This table holds band gaps for 13 crystals of three elements. The calculations used HSE06@PBE as implemented in GPAW. Before the calculations, the structures were relaxed with PBEsol. The mean atomic mass was not computed. It is taken from each formula.

```
crystal             band gap (eV)  mean atomic mass (u)
SrCaF4 (R-3m)                 9.1                 33.95
HfSiO4 (P-6m2)                6.4                 45.10
CaMgO2 (R-3m)                 6.2                 24.10
Ba5Br8Cl2 (P4/n)              5.5                 93.12
SiC2N4 (Pm)                   4.1                 15.45
ZrSO (P2_13)                  3.8                 46.43
NaRhO2 (R-3m)                 3.1                 39.47
Al2GaAs3 (Imm2)               2.1                 58.08
AlAuF4 (Cmmm)                 1.9                 49.99
CaZn2P2 (P-3m1)               1.6                 46.56
AlGa7As8 (P-4m2)              1.4                 69.65
AlInAs2 (F-43m)               1.4                 72.91
Ba5As3H (P6_3/mcm)            1.1                101.38
```

The band gap is largest for SrCaF4, with 9.1 eV, and smallest for Ba5As3H, with 1.1 eV. The mean atomic mass and the band gap mostly run against each other: a higher mean atomic mass usually means a smaller band gap. The trend fails for Ba5Br8Cl2 and CaZn2P2. Ba5Br8Cl2 has the higher mean atomic mass of the two, 93.12 u against 46.56 u. Still, its band gap is larger, at 5.5 eV against 1.6 eV.